**A table of maximum atomic spin moment and maximum gap near the Fermi level for silicon vacancies in crystals that contain oxygen**

Here we have 7 silicon vacancies in crystals that contain oxygen. For each one the table gives the maximum atomic spin moment and maximum gap near the Fermi level. These are calculated values, from PBE runs in SIESTA 5.4.2. Keep in mind where the structures come from. They were relaxed earlier with PBEsol.

| crystal | crystal structure | defect | max. spin moment of an atom (μB) | max. gap near the Fermi level (eV) |
|---|---|---|---|---|
| Si2N2O | Cmc2_1 | Si vacancy, cell of 29 atoms | 0.9 | 4.632 |
| SiO2 | Ima2 | Si vacancy, cell of 47 atoms | 0.9 | 4.603 |
| Si3GeO8 | P-4 | Si vacancy (site 2 of 2), cell of 23 atoms | 0.8 | 3.593 |
| ZrSi3O8 | P3 | Si vacancy (site 3 of 3), cell of 35 atoms | 0.6 | 3.124 |
| SnSiO4 | P-42_1m | Si vacancy, cell of 23 atoms | 0.6 | 1.971 |
| HfSiO4 | Cmmm | Si vacancy, cell of 23 atoms | 0.5 | 2.565 |
| ZnCdSi2O6 | R3 | Si vacancy (site 2 of 2), cell of 39 atoms | 0.5 | 2.558 |

There is a trend here. As the maximum gap near the Fermi level goes up, the maximum atomic spin moment tends to go up too. Expect some exceptions. Not every pair follows the trend. For the Si vacancy in HfSiO4 the maximum gap near the Fermi level is 2.565 eV and the maximum atomic spin moment is 0.5 μB. For the Si vacancy in SnSiO4 they are 1.971 eV and 0.6 μB. So the Si vacancy in HfSiO4 has the larger maximum gap near the Fermi level, but its maximum atomic spin moment is smaller. Which crystal has the largest maximum gap near the Fermi level? It is the Si vacancy in Si2N2O, at 4.632 eV. The smallest belongs to the Si vacancy in SnSiO4, at 1.971 eV.